## Mean nearest-neighbour distance and density of crystals that contain hafnium

The table below gives the mean nearest-neighbour distance and density for 18 crystals that contain hafnium. All numbers come from AM05 calculations run in VASP.

```
crystal	structure	mean nearest-neighbour distance (Å)	density (g/cm³)
HfSiO4	F-43m	1.6768	3.3
Cs2HfCl6	Fm-3m	2.7400	3.6
ZrHf3S8	P-42m	2.5037	6.2
HfTi3O8	P-4m2	1.9309	6.2
HfAl3	I4/mmm	2.8097	6.4
HfGeO4	I-4m2	1.9398	7.1
SrCaHf2O6	P4/mmm	2.2092	7.1
BaSrHf2O6	P4/mmm	2.2340	8.0
ZrHfO4	Pc	2.0589	8.3
HfNiSi	half-Heusler	2.4741	9.4
ZrHf3O8	P-42m	2.0522	9.6
HfMoSi	P-62m	2.6025	10.4
HfMo2C3	P-3m1	2.1837	10.5
HfB2	P6/mmm	2.0337	11.4
Hf3VWC5	R3m	2.1978	12.6
Hf4CN3	Cmmm	2.2492	13.9
HfTa2N3	P-3m1	2.1977	15.1
HfTa	P4/mmm	2.8969	15.3
```

There is no obvious pattern linking the mean nearest-neighbour distance to the density in these data. Of all crystals in the table, HfTa has the largest mean nearest-neighbour distance, at 2.8969 Å. HfSiO4 has the smallest mean nearest-neighbour distance, at 1.6768 Å.